A comparison of formation energy and density among crystals that contain indium

For 13 crystals that contain indium, the formation energy and density were calculated with MACE-MPA-0 using MACE, and the results are collected in the following table.

| crystal | structure | formation energy (eV/atom) | density (g/cm³) |
|---|---|---|---|
| InCu | R-3m | 0.1731 | 7.966 |
| AlInBi2 | R-3m | 0.1093 | 8.022 |
| InSn | R-3m | 0.0201 | 7.085 |
| TiIn | WC type | -0.0244 | 6.730 |
| Zn3In2Ni3 | Pmm2 | -0.0476 | 8.497 |
| In4BiSb3 | Pmm2 | -0.0808 | 5.817 |
| Ga3InAsN3 | Amm2 | -0.1635 | 5.991 |
| GaInTe3 | R3c | -0.1844 | 6.168 |
| Ga2In3As3P2 | R3m | -0.2727 | 4.907 |
| Ga3InTe4 | I422 | -0.3052 | 5.787 |
| Y2GaInN4 | Pm | -0.8235 | 5.348 |
| Al3Ga2InN6 | P1 | -0.8884 | 4.926 |
| Sc6InN7 | C2/m | -1.6410 | 4.912 |

In these crystals, a higher density generally goes along with a higher formation energy. A counterexample is provided by Zn3In2Ni3, whose density of 8.497 g/cm³ is higher than the 7.966 g/cm³ of InCu, while its formation energy of -0.0476 eV/atom is lower than that of InCu, which is 0.1731 eV/atom. The density ranges from 4.907 g/cm³ for Ga2In3As3P2 to 8.497 g/cm³ for Zn3In2Ni3.